### Calculated band gaps for crystals that contain gallium

We calculate the band gaps of 8 crystals that contain gallium with AM05, running SIESTA, and collect the results in this table. All structures use geometries that PBE relaxed beforehand. Unlike the other columns, the mean atomic mass follows from the formula rather than from the calculations.

| crystal | structure | mean atomic mass (u) | band gap (eV) |
|---|---|---|---|
| GaSe | NiAs type | 74 | 0.000 |
| Ga2O3 | Ia-3 | 37 | 2.169 |
| YAl2GaO6 | R32 | 31 | 2.586 |
| Ga3SbAs2 | P3m1 | 80 | 0.000 |
| Al2GaBN4 | Ama2 | 24 | 2.887 |
| Ga3Fe | P4_2/mnm | 66 | 0.453 |
| Mn6AlGaC2 | Fm-3m | 45 | 0.000 |
| Hf8Al3Ga | P422 | 132 | 0.000 |

The data show a tendency for the mean atomic mass to fall as the band gap rises, so crystals with a larger band gap mostly show a lower mean atomic mass. The tendency does not hold for Ga3Fe and Mn6AlGaC2. Although Ga3Fe has a larger band gap (0.453 eV, against 0.000 eV for Mn6AlGaC2), its mean atomic mass of 66 u is higher than the 45 u of Mn6AlGaC2.